### Calculated mean nearest-neighbour distance, density of states near the Fermi level and surface energy of films with (100) faces

The table lists the mean nearest-neighbour distance, density of states near the Fermi level and surface energy of 7 films with (100) faces, which we calculate with r2SCAN in the unnamed plane-wave code.

```
crystal,crystal structure,film,mean nearest-neighbour distance (Å),DOS within 0.2 eV of the Fermi level (states/eV per atom),surface energy (J/m²)
ZrSi(100),Pnma,13.9 Å,2.5796,0.481,2.459
TiGe2(100),Fddd,6.2 Å,2.5386,0.761,1.638
CrAl(100),P4/nmm,11.9 Å,2.4390,0.603,2.727
NiGe(100),Pnma,8.0 Å,2.3444,0.549,1.954
CoGe(100),C2/m,11.4 Å,2.3438,0.618,1.845
GaNi7P2(100),I4/mmm,3.6 Å,2.2204,0.846,1.877
TiNbO4(100),Cmmm,16.6 Å,1.9335,0.473,0.921
```

The density of states near the Fermi level and the surface energy show no clear relation in this table. With 0.846 states/eV per atom, GaNi7P2(100) tops the table in density of states near the Fermi level, and TiNbO4(100) comes last with 0.473 states/eV per atom.